## Ionisation energy and electron affinity for a set of sheets that contain tellurium

This table holds calculated ionisation energy and electron affinity for 10 sheets that contain tellurium. The method is rSCAN, the program VASP 6.6.1. Relaxation of the structures was done separately, with PBE.

```
crystal	ionisation energy (eV)	electron affinity (eV)
PtTe2	5.049	4.150
ScSbTe2Se	5.545	4.287
SbAsTe2Se	4.779	4.337
GaSbTe2Se	5.262	4.392
PtTeS	5.152	4.483
Pt2TeS3	6.032	4.539
Bi6Te6Se2S	5.751	4.612
Bi2Te2Se	5.747	4.627
HfTeSe	4.906	4.805
InSbTe2Se	5.236	4.989
```

At 4.989 eV, the electron affinity of InSbTe2Se is the largest in the table. At 4.150 eV, that of PtTe2 is the smallest. The electron affinity does not follow the ionisation energy in any clear way here.